We start from a table of 11 crystals of two elements. The columns give the elastic constant C12, density and elastic constant C13, which were obtained from PET-OMat-S+D3(BJ) calculations run in UPET.

```
crystal,structure,C12 (GPa),density (g/cm³),C13 (GPa)
AlCl3,R-3c,11.94,2.76,28.59
MgBr2,CdI2 type,19.59,3.88,9.84
Sc2Se3,R-3m,25.25,4.63,16.38
Sb2S3,P-3m1,35.74,4.67,24.77
VBr2,CdI2 type,18.31,4.71,10.55
InF3,R-3c,-2.39,4.75,24.95
SiSe2,CdI2 type,38.02,4.80,22.34
ZrSe2,CdI2 type,23.57,5.66,14.33
CdAs2,I4_122,34.30,5.81,36.34
GaN,wurtzite,106.78,6.04,74.11
In2O3,P-3m1,154.62,7.30,106.31
```

As a rule, density and elastic constant C12 move together in this table. A higher density tends to come with a higher elastic constant C12, though not in every case. A departure from this is found for InF3 and MgBr2. Although the density of InF3 is higher (4.75 g/cm³ versus 3.88 g/cm³), its elastic constant C12 is lower (−2.39 GPa versus 19.59 GPa). ZrSe2 and Sb2S3 also go against the tendency. The density of ZrSe2 is higher (5.66 g/cm³ versus 4.67 g/cm³), and still the elastic constant C12 of ZrSe2, at 23.57 GPa, is lower than that of Sb2S3, at 35.74 GPa. If we sort by density, In2O3 comes out on top with 7.30 g/cm³ and AlCl3 ends up last with 2.76 g/cm³.